**Films that contain antimony: electron affinity, ionisation energy and minimum direct gap**

We calculated the electron affinity, ionisation energy and minimum direct gap of 11 films that contain antimony with r2SCAN+D3(BJ), using VASP 6.6.1. The results are shown in the table below. The crystal structures used here were relaxed beforehand with a different method, PBE.

```
crystal	crystal structure	film	electron affinity (eV)	ionisation energy (eV)	minimum direct gap (eV)
AlInSbP(11-20)	P3m1	4.3 Å	3.725	5.50	1.88
AlGa4Sb5(11-20)	R3m	4.4 Å	3.866	5.11	1.55
Bi2Sb2Te3Se3(010)	Cm	8.4 Å	4.089	5.41	1.43
BiSb3Te5Se(010)	Cm	8.5 Å	4.103	5.14	1.21
BaCdSbF(100)	P4/nmm	9.3 Å	2.254	3.33	1.08
InSb(110)	–	9 Å, Sb at the surface	3.843	4.79	0.99
Ga3SbAsP(010)	Cm	6.2 Å	4.706	5.19	0.94
In3SbP2(100)	I-4m2	8.8 Å	4.026	4.93	0.90
In2SbAs(110)	–	9 Å, As at the surface	4.160	4.95	0.79
CuSbS2(100)	Pnma	9.2 Å	4.210	4.65	0.45
Al4SbAsP2(11-20)	R3m	6.1 Å	5.046	5.33	0.29
```

Among these crystals, the electron affinity is largest for Al4SbAsP2(11-20), where it reaches 5.046 eV. It is smallest for BaCdSbF(100), at 2.254 eV. In this table, a larger minimum direct gap mostly comes with a smaller electron affinity. We should read this as a tendency, since not every pair of crystals follows it. We can see an exception when we compare AlGa4Sb5(11-20) with BaCdSbF(100). AlGa4Sb5(11-20) has the larger minimum direct gap (1.55 eV against 1.08 eV), and yet its electron affinity of 3.866 eV is larger than the 2.254 eV of BaCdSbF(100). Let us look at one more case that does not follow the pattern. For Bi2Sb2Te3Se3(010) the minimum direct gap is 1.43 eV and for InSb(110) it is 0.99 eV, so Bi2Sb2Te3Se3(010) has the larger minimum direct gap. Even so, its electron affinity of 4.089 eV is larger than the value of 3.843 eV for InSb(110). If we pick out the 3 crystals that contain arsenic, their mean electron affinity comes to 4.637 eV. The others have a mean electron affinity of 3.764 eV.